### Calculated minimum direct gap, refractive index and density of crystals of space group R3m that contain oxygen

The table below lists the minimum direct gap, refractive index and density of 7 crystals of space group R3m that contain oxygen, calculated with PBE in Quantum ESPRESSO. The chemical formula fixes the mean atomic mass, so this quantity requires no calculation. PBE usually gives volumes slightly larger than measured, and so densities slightly too low.

<table>
<tr><th>crystal</th><th>mean atomic mass (u)</th><th>minimum direct gap (eV)</th><th>long-wavelength refractive index</th><th>density (g/cm³)</th></tr>
<tr><td>KNbO3</td><td>36</td><td>3.4</td><td>2.3</td><td>4.465</td></tr>
<tr><td>RbBrO3</td><td>43</td><td>4.0</td><td>1.6</td><td>3.539</td></tr>
<tr><td>NaNbO3</td><td>33</td><td>3.4</td><td>2.3</td><td>4.264</td></tr>
<tr><td>AgNO3</td><td>34</td><td>2.2</td><td>1.8</td><td>4.212</td></tr>
<tr><td>SrTiO3</td><td>37</td><td>2.7</td><td>2.4</td><td>4.946</td></tr>
<tr><td>KIO3</td><td>43</td><td>2.5</td><td>1.9</td><td>3.767</td></tr>
<tr><td>KBrO3</td><td>33</td><td>3.8</td><td>1.7</td><td>2.986</td></tr>
</table>

There is a general tendency for the refractive index to be higher when the density is higher. Compared with KBrO3, RbBrO3 has a higher density (3.539 g/cm³ versus 2.986 g/cm³) but a lower refractive index (1.6 versus 1.7), contrary to the general pattern.